Table of formation energy, Fermi velocity and lattice parameter a for crystals with the half-Heusler structure

The table lists the formation energy, Fermi velocity and lattice parameter a of 14 crystals with the half-Heusler structure, calculated with PBEsol in VASP 6.6.1.

| crystal | formation energy (eV/atom) | mean Fermi velocity (×10⁵ m/s) | a (Å) |
|---|---|---|---|
| AlGaC | 0.9661 | 10.110 | 5.4575 |
| InCdGe | 0.1471 | 8.514 | 6.6457 |
| ZnAgN | 0.7172 | 3.018 | 5.3970 |
| TiAlCo | 0.4343 | 3.143 | 5.7770 |
| HoNiSb | −0.8920 | 0.707 | 6.2699 |
| GaAgC | 1.1030 | 6.306 | 5.4524 |
| HfAlPd | −0.5010 | 1.505 | 6.1380 |
| PdSiAs | −0.1755 | 6.855 | 5.9307 |
| ZnAgSb | 0.0785 | 10.010 | 6.3478 |
| CuSiC | 1.3395 | 6.338 | 5.1983 |
| AlCuGe | 0.0666 | 7.543 | 5.8310 |
| TiRuSb | −0.4418 | 2.316 | 6.0846 |
| NbNiSi | −0.4292 | 3.124 | 5.6260 |
| AlCuAg | 0.1012 | 11.410 | 5.8312 |

As a rule, a larger lattice parameter a goes with a lower formation energy in this table. One exception: InCdGe has a larger lattice parameter a than NbNiSi (6.6457 Å against 5.6260 Å), while its formation energy is higher (0.1471 eV/atom against −0.4292 eV/atom).